# Calculated gap between filled and empty levels and maximum atomic spin moment of point defects in crystals that contain oxygen

For 10 point defects in crystals that contain oxygen I calculated the gap between filled and empty levels and maximum atomic spin moment with r2SCANh, using the unnamed plane-wave code, and the following table sets out the results. The geometries used here come from an earlier relaxation with PBE, which is a different method.

```
crystal     crystal structure                                      defect  gap between filled and empty levels (eV)  max. spin moment of an atom (μB)
BaTiO3                   P4mm                Ba vacancy, cell of 39 atoms                                      0.00                               0.2
Sc2TaNbO8                  P2           Cu interstitial, cell of 25 atoms                                      0.00                               0.2
Sc2O3                    R-3c                  As-doped, cell of 40 atoms                                      1.74                               0.3
GaBiO3                    R3c                                     16.7% N                                      1.26                               0.5
Zn2Al3InO8                 Cm  Al vacancy (site 2 of 3), cell of 27 atoms                                      0.33                               0.6
MgZnO2                  P-4m2                  Cu-doped, cell of 32 atoms                                      0.00                               0.6
TiSn3O8                  C222            F interstitial, cell of 37 atoms                                      2.51                               0.7
TiO2                    Fd-3m                Ti vacancy, cell of 23 atoms                                      0.00                               0.8
Li2PNO6                   R32                                    12.5% Pt                                      0.00                               0.9
La2Ti2O7                Fd-3m                  Ce-doped, cell of 44 atoms                                      1.22                               0.9
```

If there is a connection between maximum atomic spin moment and gap between filled and empty levels in these crystals, the table does not show it clearly.